# Elastic constant C12, elastic constant C11, mean nearest-neighbour distance and band gap of crystals that contain hydrogen

Below are the elastic constant C12, elastic constant C11, mean nearest-neighbour distance and band gap of 7 crystals that contain hydrogen. Each value comes from a PBEsol calculation carried out in SIESTA 5.4.2.

| crystal | structure | C12 (GPa) | C11 (GPa) | mean nearest-neighbour distance (Å) | band gap (eV) |
|---|---|---|---|---|---|
| CuPbH4 | P4/mmm | 90.3 | 76.47 | 1.8804 | 0.00 |
| LiH | rock salt | 12.7 | 96.84 | 2.0005 | 2.78 |
| AgHgH3 | cubic perovskite | 63.8 | 86.72 | 2.0679 | 0.00 |
| K2ZnH4 | I4/mmm | 17.8 | 50.78 | 2.0927 | 1.32 |
| Sr2H2BrCl | P4mm | 23.3 | 77.59 | 2.6871 | 3.93 |
| CsBaH3 | cubic perovskite | 5.6 | 43.18 | 2.7776 | 1.96 |
| KH | rock salt | 6.2 | 32.47 | 2.8029 | 3.23 |

- On the whole, the mean nearest-neighbour distance is smaller where the elastic constant C12 is higher, although the rule is not strict.
- Sr2H2BrCl and LiH provide a counterexample. The elastic constant C12 of Sr2H2BrCl is higher (23.3 GPa against 12.7 GPa), but the mean nearest-neighbour distance of Sr2H2BrCl is larger (2.6871 Å against 2.0005 Å).
- At 2.8029 Å, the mean nearest-neighbour distance of KH is the largest in the table. At the other end stands CuPbH4, whose mean nearest-neighbour distance of 1.8804 Å is the smallest.